### Table of volume per atom, formation energy and density for crystals that contain molybdenum

The table below gives the volume per atom, formation energy and density of 8 crystals that contain molybdenum, calculated with PBE in VASP. Unlike the other values, the mean atomic mass is fixed by the formula and was not calculated.

| crystal | structure | mean atomic mass (u) | volume per atom (Å³) | formation energy (eV/atom) | density (g/cm³) |
|---|---|---|---|---|---|
| WMoO6 | Cmm2 | 47.0 | 14.42 | -2.070 | 5.4 |
| Cr3Mo3CN5 | P3m1 | 43.8 | 9.62 | -0.206 | 7.6 |
| Co2MoB4 | Immm | 36.7 | 8.24 | -0.412 | 7.4 |
| Ni2Mo3Si10 | I4/mmm | 45.7 | 14.66 | -0.199 | 5.2 |
| MnAl9HgMo | P-6m2 | 49.5 | 16.95 | -0.028 | 4.9 |
| TiAu2MoO6 | P4/mmm | 63.4 | 12.13 | -1.286 | 8.7 |
| AlNi2Mo | Heusler | 60.1 | 12.89 | -0.200 | 7.7 |
| FeMoGe2 | P2_1 | 74.3 | 14.54 | -0.055 | 8.5 |

Where the formation energy is higher, the volume per atom is generally larger too. The tendency does not hold for Cr3Mo3CN5 and WMoO6. Here the crystal with the higher formation energy, Cr3Mo3CN5 (-0.206 eV/atom against -2.070 eV/atom), has the smaller volume per atom (9.62 Å³ against 14.42 Å³). The largest volume per atom in the table belongs to MnAl9HgMo, at 16.95 Å³, and the smallest to Co2MoB4, at 8.24 Å³.

These results say nothing about whether each crystal can be synthesised, and some of the structures exist only in theory.